The table reports effective electron mass, elastic constant C13 and elastic constant C12 for 6 crystals of space group P-6m2. These values were not measured but calculated, with PBEsol in GPAW 26.7.0.

| crystal | electron mass (mₑ) | C13 (GPa) | C12 (GPa) |
|---|---|---|---|
| RbSr2AsI2 | 0.22 | 12 | 18.3 |
| KSr2AsI2 | 0.22 | 12 | 18.9 |
| CsSr2AsI2 | 0.26 | 13 | 17.5 |
| Na2Be2SbAs | 0.45 | 10 | 36.6 |
| La2LuScO6 | 1.01 | 100 | 121.3 |
| CaPbO2 | 1.02 | 56 | 93.6 |

- A broad positive relation between effective electron mass and elastic constant C12 is seen: the crystals with a larger effective electron mass mostly show a higher elastic constant C12.
- An exception to this tendency is provided by CsSr2AsI2 and KSr2AsI2: CsSr2AsI2 has the larger effective electron mass of the two (0.26 mₑ against 0.22 mₑ), yet its elastic constant C12 (17.5 GPa) is lower than that of KSr2AsI2 (18.9 GPa).
- When the table is divided into the 3 crystals that contain iodine and the others, mean effective electron masses of 0.23 mₑ and 0.83 mₑ are found, respectively.